## Change in volume per atom and density of states near the Fermi level of point defects in crystals that contain zirconium from calculation

Listed below are 17 point defects in crystals that contain zirconium with their change in volume per atom and density of states near the Fermi level, all calculated with PBEsol in GPAW.

```
crystal,crystal structure,defect,change in volume (%),DOS within 0.4 eV of the Fermi level (states/eV per atom)
Zr3Ga2,P4/mbm,"Si-doped, cell of 30 atoms",-0.552,0.997
ZrNb2,cubic Laves,12.5% Hf,-0.139,1.557
ZrTaC2,R-3m,"Ti-doped, cell of 28 atoms",-0.471,0.273
Zr4Ge3Sn,P3m1,"16.7% Sb, +2.4% biaxial strain in the (0001) plane",1.951,0.798
ZrMn4Al8,I4/mmm,6.25% Ga,0.021,0.669
Zr2Ga,I4/mcm,"Si-doped, cell of 24 atoms",-0.579,0.921
ZrTiSi2,Pmn2_1,12.5% Ge,0.826,0.367
ZrNi5,F-43m,20% Ag,6.264,0.698
ZrC,rock salt,25% Ta,-3.997,0.220
ZrIr2MoSi2,Pmn2_1,"Pt-doped, cell of 24 atoms",0.267,0.540
ZrZn4As2P2,P4/mmm,25% Te,2.681,0.198
Zr2Si,I4/mcm,25% Ta,-4.747,0.460
Zr5Ge3,P6_3/mcm,16.7% Sn,2.421,0.525
Zr2HfMoB8,Pmmm,25% Ta,-1.351,0.258
ZrHf2Al,Pmm2,25% Ti,0.462,0.977
ZrHf2TiN4,Pmmm,25% C,1.985,0.313
Zr3Mo3Si2,R32,"12.5% Zn, −2% biaxial strain in the (0001) plane",0.505,0.981
```

Values of change in volume per atom range from −4.747 % for Zr2Si with 25% Ta up to 6.264 % for ZrNi5 with 20% Ag. Here, change in volume per atom and density of states near the Fermi level show no consistent connection.